Calculations with LAK, run in VASP 6.6.1, supplied the volume per atom, density and minimum direct gap of the 11 crystals of space group P-4m2 collected in the table below. The mean atomic mass shown alongside follows from the formula alone and is not a calculated result.

| crystal | volume per atom (Å³) | mean atomic mass (u) | density (g/cm³) | minimum direct gap (eV) |
|---|---|---|---|---|
| GeSiC2 | 11.370 | 31 | 4.55 | 2.60 |
| CuInS2 | 22.205 | 61 | 4.53 | 0.49 |
| MgCdTe2 | 36.063 | 98 | 4.51 | 2.00 |
| MgZnTe2 | 32.369 | 86 | 4.42 | 2.18 |
| SiGe3 | 23.154 | 61 | 4.41 | 1.13 |
| MgCdSe2 | 28.391 | 74 | 4.31 | 2.27 |
| Si7Ge8Sn | 23.065 | 56 | 4.03 | 0.84 |
| MgCdS2 | 24.529 | 50 | 3.40 | 2.88 |
| Si7Sn | 22.149 | 39 | 2.95 | 0.85 |
| Si7Ge | 20.790 | 34 | 2.69 | 1.27 |
| Si7C | 17.632 | 26 | 2.46 | 0.27 |

As a rule, crystals with a higher mean atomic mass here also have a larger volume per atom, though the pattern is not without exceptions. The comparison between CuInS2 and MgCdS2 breaks the pattern. The mean atomic mass is 61 u for CuInS2 and 50 u for MgCdS2, but the volume per atom of CuInS2, 22.205 Å³, is smaller than the 24.529 Å³ found for MgCdS2. GeSiC2 has the smallest volume per atom in the table (11.370 Å³), and MgCdTe2 the largest (36.063 Å³). Going down the group for one element while the rest stays fixed pushes the volume per atom upwards without interruption: MgCdS2 24.529 Å³, MgCdSe2 28.391 Å³, MgCdTe2 36.063 Å³.